## Calculated distance to the site's neighbours and change in volume per atom across nitrogen-doped crystals

The table below lists the distance to the site's neighbours and change in volume per atom of 16 nitrogen-doped crystals, all calculated with SevenNet-0+D3(BJ) in SevenNet.

| crystal | crystal structure | defect | mean distance to neighbours (Å) | change in volume (%) |
|---|---|---|---|---|
| Gd2O3 | Ia-3 | N-doped, cell of 40 atoms | 2.3048 | 0.065 |
| Mg6ZnCdO8 | P4/mmm | N-doped, cell of 32 atoms | 2.1408 | -0.030 |
| LiNbO2 | P6_3/mmc | N-doped, cell of 32 atoms | 2.1099 | 0.313 |
| Mg2ZnO3 | Immm | N-doped, cell of 30 atoms | 2.1083 | 0.644 |
| Mo2Se3S | P3m1 | N-doped, cell of 24 atoms | 2.0509 | -1.031 |
| BiSbO4 | Cmmm | N-doped, cell of 24 atoms | 2.0158 | -0.716 |
| TaNbO5 | Pm | N-doped, cell of 28 atoms | 1.9915 | 0.634 |
| ScAl3O6 | R3 | N-doped, cell of 40 atoms | 1.9756 | 0.557 |
| Na2GaCoO4 | C2/m | N-doped, cell of 32 atoms | 1.9713 | 2.986 |
| BaTiO3 | Pmm2 | N-doped, +0.8% biaxial strain in the (100) plane, cell of 40 atoms | 1.9084 | 0.562 |
| InCuO2 | R-3m | N-doped, cell of 28 atoms | 1.8223 | -0.116 |
| SiO2 | P4_2/mnm | N-doped, cell of 24 atoms | 1.8215 | 0.313 |
| ZnCdSiO4 | I2_12_12_1 | N-doped, cell of 28 atoms | 1.7480 | 0.079 |
| Na4SeSO8 | F222 | N-doped, cell of 28 atoms | 1.7306 | 1.365 |
| MgSiO3 | C2/m | N-doped, cell of 30 atoms | 1.6917 | 1.381 |
| CaH2O2 | P-3m1 | N-doped, cell of 30 atoms | 1.0402 | -0.393 |

Between N-doped CaH2O2, at 1.0402 Å, and N-doped Gd2O3, at 2.3048 Å, lie the distances to the site's neighbours of all the other crystals. We find no obvious pattern linking the distance to the site's neighbours to the change in volume per atom across the table.